# Lattice parameter a and density for a set of crystals of space group P-4m2 that contain antimony

We calculated the lattice parameter a and density of 6 crystals of space group P-4m2 that contain antimony with PET-MAD-S 1.6+D3(BJ) in UPET 0.3.1 and give the results in the table. Unlike the other columns, the mean atomic mass comes from the formula, not from the calculations.

```
crystal   mean atomic mass (u)  a (Å)  density (g/cm³)
Ga2SbP                    73.0  4.063            5.073
Ga2SbAs                   84.0  4.144            5.505
Al2SbAs                   62.7  4.161            4.044
GaAlSb2                   85.1  4.333            4.908
In2SbAs                  106.6  4.430            5.697
GaIn7Sb8                 115.5  4.558            5.698
```

Crystals with a higher mean atomic mass mostly have a larger lattice parameter a as well, though not in every case. Compare Ga2SbP and Al2SbAs: the mean atomic mass is 73.0 u for Ga2SbP and 62.7 u for Al2SbAs, while the lattice parameter a is 4.063 Å and 4.161 Å. So here the higher mean atomic mass goes with the smaller lattice parameter a.